The table below covers 11 crystals that contain nitrogen. The mean nearest-neighbour distance and density in it were calculated with SevenNet-0, using SevenNet. The mean atomic mass isn't something we calculated. It follows directly from the formula.

| crystal | mean nearest-neighbour distance (Å) | density (g/cm³) | mean atomic mass (u) |
|---|---|---|---|
| Ti4WN5 (Immm) | 2.12 | 7.6 | 44.5 |
| Nb3RuCN2 (I4mm) | 2.16 | 8.2 | 60.0 |
| Ti2NO (R-3m) | 2.11 | 5.4 | 31.4 |
| AlGa3As3N (P3m1) | 2.29 | 4.7 | 59.4 |
| Sc4GaN5 (C2/m) | 2.20 | 4.8 | 32.0 |
| Ta3NbCr2N6 (P3) | 2.00 | 10.4 | 68.6 |
| Mg2SiGeN4 (Pc) | 1.87 | 3.7 | 25.7 |
| TiTaN2 (P-6) | 2.07 | 9.7 | 64.2 |
| Hf3Si3N8 (C2) | 1.81 | 7.4 | 52.3 |
| ZrHfWN3 (Imm2) | 2.19 | 12.0 | 82.6 |
| HfTi3N4 (C2/m) | 2.12 | 7.7 | 47.3 |

Among these crystals, ZrHfWN3 has the highest density, 12.0 g/cm³, while Mg2SiGeN4 has the lowest, 3.7 g/cm³. Now compare density with mean atomic mass: crystals with a higher density mostly have a higher mean atomic mass too. Against the trend, Ti4WN5 has a higher density than AlGa3As3N, 7.6 g/cm³ against 4.7 g/cm³, and a mean atomic mass that is lower, 44.5 u against 59.4 u. For AlGa3As3N, the atoms are heavier than for Ti4WN5, yet the density is lower. Since density is mean atomic mass over volume per atom, the larger volume per atom of AlGa3As3N (20.84 Å³ compared with 9.71 Å³) accounts for this.